Crystals with the half-Heusler structure compared by density and lattice parameter a

Calculations with PET-OMat-S, run in UPET 0.3.1, supplied the density and lattice parameter a of the 10 crystals with the half-Heusler structure collected in the table below. Unlike the other columns, the mean atomic mass needs no calculation of this kind, since it comes straight from the formula.

```
crystal	mean atomic mass (u)	density (g/cm³)	a (Å)
MoSO	48	5.5	5.5681
CoCuPt	106	11.7	5.6425
LiZnAs	49	4.6	5.9636
TiRuTe	92	8.0	6.1318
LiCdAs	65	5.1	6.3436
LiHgAs	94	7.2	6.3940
ZrPtSn	135	10.2	6.4099
MgCuBi	99	7.4	6.4296
LaNiSb	106	7.3	6.6183
LuPdBi	163	11.0	6.6569
```

As a rule, crystals with a higher mean atomic mass here also have a larger lattice parameter a, though the pattern is not without exceptions. CoCuPt and LiCdAs go against the tendency: CoCuPt has the higher mean atomic mass of the two (106 u against 65 u), while its lattice parameter a is smaller (5.6425 Å against 6.3436 Å). The series LiZnAs 5.9636 Å, LiCdAs 6.3436 Å, LiHgAs 6.3940 Å shows how the lattice parameter a increases step by step as one element is swapped for its heavier group neighbours.